Table of maximum atomic spin moment, formation energy and Fermi velocity for crystals that contain arsenic

The table below lists maximum atomic spin moment, formation energy and Fermi velocity for 9 crystals that contain arsenic, calculated with PBEsol in Quantum ESPRESSO.

| crystal | max. spin moment of an atom (μB) | formation energy (eV/atom) | mean Fermi velocity (×10⁵ m/s) |
|---|---|---|---|
| MnCrAsP (P3m1) | 2.07 | -0.3263 | 3.02 |
| VFeAs2 (P-3m1) | 1.46 | -0.3156 | 2.20 |
| VAlAsN (P3m1) | 1.51 | -0.3124 | 3.12 |
| VCrAs2 (P-3m1) | 2.32 | -0.2990 | 2.54 |
| FeAgAsCl (R3m) | 1.27 | -0.0588 | 2.12 |
| FeNiAsBr (P3m1) | 2.33 | 0.0023 | 2.02 |
| Fe2AsCl (R3m) | 2.77 | 0.0610 | 1.30 |
| Fe2AsI (R3m) | 2.28 | 0.1817 | 2.23 |
| Fe2AsBr (R3m) | 2.80 | 0.2476 | 1.32 |

Of all entries, VAlAsN shows the highest Fermi velocity (3.12 ×10⁵ m/s) and Fe2AsCl the lowest (1.30 ×10⁵ m/s). On the whole, the Fermi velocity falls as the formation energy rises: where the formation energy is higher, the Fermi velocity is mostly lower. The tendency does not hold for VCrAs2 and VFeAs2. Although VCrAs2 has the higher formation energy, -0.2990 eV/atom compared with -0.3156 eV/atom, its Fermi velocity of 2.54 ×10⁵ m/s is higher than the 2.20 ×10⁵ m/s of VFeAs2.